**The minimum direct gap and effective hole mass of crystals that contain oxygen**

For 12 crystals that contain oxygen we have calculated the minimum direct gap and effective hole mass with WC, using FLEUR, and the results are collected in the following table. The structures used here are not relaxed with the present method but had been relaxed earlier with PBEsol. The mean atomic mass needs no calculation of this kind, since the formula determines it.

```
crystal             mean atomic mass (u)  minimum direct gap (eV)  hole mass (mₑ)
MgO (wurtzite)                     20.15                    3.368             1.0
TiSiO4 (Cmmm)                      23.32                    1.067             1.7
MgTiO3 (R3m)                       24.03                    3.246             1.4
NaCoO2 (R-3m)                      28.48                    0.996             4.3
MgZn5O6 (Cm)                       37.27                    1.062             0.6
SrHfAl2O6 (P4/mmm)                 41.61                    2.783             0.8
BaTi2SnO6 (Amm2)                   44.78                    1.220             1.0
YInO3 (R3c)                        50.34                    2.752             2.0
LuNbO4 (P-4m2)                     55.31                    1.996             1.4
BaO2 (I4/mmm)                      56.44                    2.120             2.8
CeO2 (fluorite)                    57.37                    2.098             1.3
Sr2HfPbO6 (Fm-3m)                  65.69                    2.619             1.2
```

Of all the crystals in the table, NaCoO2 has the largest effective hole mass, 4.3 mₑ, and MgZn5O6 the smallest, 0.6 mₑ. If one sorts the table by minimum direct gap, the effective hole mass shows no clear pattern along the list. BaO2 and CeO2 have nearly the same minimum direct gap, 2.120 eV and 2.098 eV, but clearly different effective hole mass: 2.8 mₑ for BaO2 and 1.3 mₑ for CeO2.